Point defects in crystals that contain oxygen: change in volume per atom, maximum atomic spin moment and maximum gap near the Fermi level

For 8 point defects in crystals that contain oxygen, the change in volume per atom, maximum atomic spin moment and maximum gap near the Fermi level were calculated with HSE06. The calculations were done in the unnamed plane-wave code. The table shows the results.

```
crystal    crystal structure                      defect  change in volume (%)  max. spin moment of an atom (μB)  max. gap near the Fermi level (eV)
YGaO3                 P6_3cm   P-doped, cell of 30 atoms                  4.42                             0.302                               1.529
SiO2                P4_12_12                     3.12% C                  1.98                             1.020                               4.032
Y2O3                    C2/m  Si-doped, cell of 45 atoms                  3.05                             0.798                               2.105
ZrO2                  P2_1/c  Bi-doped, cell of 48 atoms                  1.23                             0.175                               2.831
LuVO4               I4_1/amd                     4.17% P                  3.49                             0.369                               1.475
Ba2LaRuO6                P-1  Se-doped, cell of 40 atoms                  3.75                             1.876                               2.043
Ca2Ga2O5                Ima2   P-doped, cell of 36 atoms                  6.94                             0.380                               1.812
TiO2                    Pnma                    6.25% Sb                  1.31                             0.346                               2.982
```

In most cases, a larger change in volume per atom goes with a smaller maximum gap near the Fermi level. The trend does not hold for SiO2 with 3.12% C and Bi-doped ZrO2. SiO2 with 3.12% C has a change in volume per atom of 1.98 %, while Bi-doped ZrO2 has 1.23 %. However, SiO2 with 3.12% C has a maximum gap near the Fermi level of 4.032 eV, which is larger than the 2.831 eV of Bi-doped ZrO2. Of all crystals in the table, P-doped Ca2Ga2O5 has the largest change in volume per atom, at 6.94 %. Bi-doped ZrO2 has the smallest change in volume per atom, at 1.23 %.